## Surface energy, density of states near the Fermi level and work function of films that contain ruthenium

The table lists the surface energy, density of states near the Fermi level and work function of 6 films that contain ruthenium. All values were calculated with LDA in GPAW.

```
crystal       crystal structure    film  surface energy (J/m²)  DOS within 0.2 eV of the Fermi level (states/eV per atom)  work function (eV)
Al2Ru(311)         antifluorite  12.2 Å                    2.1                                                      0.491                4.32
VRuO4(010)                 Cmmm  13.1 Å                    1.0                                                      0.641                6.45
TaRuO4(100)                Cmmm  12.8 Å                    1.6                                                      0.670                4.96
Al2CoRu(001)               P2_1   9.3 Å                    2.6                                                      1.109                4.76
RhRu2(001)                 C2/c   4.2 Å                    2.9                                                      1.376                5.41
Co4Ru3(100)                C2/m  12.4 Å                    3.3                                                      1.616                5.18
```

The surface energy and the density of states near the Fermi level tend to rise together. There may be exceptions. An exception is Al2Ru(311). Its surface energy of 2.1 J/m² is higher than the 1.0 J/m² of VRuO4(010). Its density of states near the Fermi level of 0.491 states/eV per atom is lower than the 0.641 states/eV per atom of VRuO4(010). Co4Ru3(100) has the highest surface energy, with 3.3 J/m². VRuO4(010) has the lowest, with 1.0 J/m².